## Table of birefringence and minimum optical phonon frequency for a set of crystals of space group R-3

This table brings together the birefringence and minimum optical phonon frequency of 7 crystals of space group R-3. The numbers come from calculations with PBE in VASP 6.6.1.

| crystal | birefringence, extraordinary less ordinary index | min. optical phonon at Γ (cm⁻¹) |
|---|---|---|
| Li6TeO6 | 0.0399 | 173.4 |
| La2MoO6 | 0.1950 | 63.5 |
| Li8ZrO6 | 0.0289 | 186.7 |
| La2TeO6 | -0.0467 | 62.1 |
| MgTiO3 | -0.3054 | 215.6 |
| MgHfO3 | -0.1464 | 124.4 |
| La2MgTiO6 | -0.0726 | -39.9 |

The minimum optical phonon frequency spans from -39.9 cm⁻¹ for La2MgTiO6 up to 215.6 cm⁻¹ for MgTiO3. In this table, the birefringence and the minimum optical phonon frequency show no clear relation to each other. Of all the crystals, 3 contain lanthanum. Their mean minimum optical phonon frequency is 28.6 cm⁻¹, against 175.0 cm⁻¹ for the remaining ones. Negative values in this table of phonon frequencies are imaginary frequencies, listed with a minus sign by convention. Where they appear, the structure is not stable as given.